For 6 crystals that contain nitrogen, I calculated the effective electron mass and volume per atom with PBEsol in VASP. The results are in the table below.

```
crystal    structure  electron mass (mₑ)  volume per atom (Å³)
Al5InN6           Cm                 0.3                 11.21
SiGeSnN4  I2_12_12_1                 0.2                 11.78
AlC2N         P222_1                 0.6                  8.06
ScIn5N6         P31m                 0.1                 15.28
Al5GaN6         C2/m                 0.4                  8.47
YScAlN3         C2/m                 0.3                 11.57
```

There is a general tendency for the volume per atom to be smaller where the effective electron mass is larger. The volume per atom ranges from 8.06 Å³ for AlC2N to 15.28 Å³ for ScIn5N6.